For this report I calculated the elastic constant C33 and mean nearest-neighbour distance of 13 crystals of space group I4_1/amd, using PBEsol in VASP 6.6.1, and the results are gathered in the table below.

```
crystal  C33 (GPa)  mean nearest-neighbour distance (Å)
Ge2Sn           89                               2.5480
Sn              96                               3.0168
BaLi4N2        124                               2.0927
ZrSiS4         228                               2.2073
TiSiS4         261                               2.1799
LuTaO4         274                               1.9055
ScSbO4         304                               1.9261
ScAsO4         361                               1.7791
YPO4           364                               1.6731
YScN2          389                               2.2727
ScPO4          403                               1.6461
ScNO4          489                               1.5010
TaGaO4         511                               1.8451
```

The elastic constant C33 is highest for TaGaO4, at 511 GPa, and lowest for Ge2Sn, at 89 GPa. On the whole, crystals with a higher elastic constant C33 have a smaller mean nearest-neighbour distance, although the pattern is not perfect. YScN2 and LuTaO4 are a case where the tendency fails, since YScN2 has the higher elastic constant C33 (389 GPa compared with 274 GPa) but a mean nearest-neighbour distance that is larger (2.2727 Å compared with 1.9055 Å). The 7 crystals that contain oxygen have a mean elastic constant C33 of 387 GPa, whereas the others have a mean of 198 GPa. The series ScNO4 489 GPa, ScPO4 403 GPa, ScAsO4 361 GPa, ScSbO4 304 GPa replaces one element by the next one down the same group, and the elastic constant C33 decreases every time.